Calculated minimum direct gaps for crystals with the zinc-blende structure

For 8 crystals with the zinc-blende structure I calculated the minimum direct gaps with G0W0@PBE, using ABINIT 10.8.3, and collected the results below. These runs start from structures that PBE had already relaxed. Mean atomic mass comes from the formula alone, not from the calculations.

| crystal | mean atomic mass (u) | minimum direct gap (eV) |
|---|---|---|
| InP | 72.90 | 1.0 |
| BSb | 66.28 | 3.0 |
| GaP | 50.35 | 2.3 |
| ZnS | 48.72 | 3.1 |
| GeC | 42.32 | 3.9 |
| AlP | 28.98 | 3.9 |
| BP | 20.89 | 4.3 |
| SiC | 20.05 | 5.6 |

As a rule, though with exceptions, the minimum direct gap is smaller where the mean atomic mass is higher. BSb and GaP go against this. BSb has the higher mean atomic mass of the two (66.28 u against 50.35 u), yet its minimum direct gap is larger: 3.0 eV against 2.3 eV. The largest minimum direct gap belongs to SiC (5.6 eV), the smallest to InP (1.0 eV).